I calculated the Poisson's ratio and shear modulus of 11 crystals of space group R-3 with SevenNet-l3i5 in SevenNet 0.13.0, and the table below lists the results. Unlike the other columns, the mean atomic mass needs no calculation, since the formula fixes it. I cannot tell from these calculations whether every one of these crystals can be made. Some are known only on paper.

```
crystal,Poisson's ratio,shear modulus (GPa),mean atomic mass (u)
Al3GaO6,0.24,108.5,24.67
Li2NbAsO6,0.24,105.4,27.77
Li2NbSbO6,0.25,87.1,32.45
Lu3AlO6,0.30,75.3,64.79
La2ScAlO6,0.30,74.7,44.58
Sc3GaO6,0.29,70.6,30.06
Lu3GaO6,0.32,67.5,69.06
In2CdSiO6,0.30,65.0,46.61
Li2NbBiO6,0.27,64.6,41.18
AlRuBi2O6,0.31,50.7,64.20
HfMnO3,0.34,50.5,56.29
```

On the whole, the Poisson's ratio is lower where the shear modulus is higher. Lu3AlO6 does not fit this: its shear modulus is higher than that of Li2NbBiO6 (75.3 GPa against 64.6 GPa), yet its Poisson's ratio is higher (0.30 against 0.27). In the series Li2NbAsO6 105.4 GPa, Li2NbSbO6 87.1 GPa, Li2NbBiO6 64.6 GPa, where only one element changes down its group, the shear modulus decreases every time. The shear modulus ranges from 50.5 GPa for HfMnO3 to 108.5 GPa for Al3GaO6.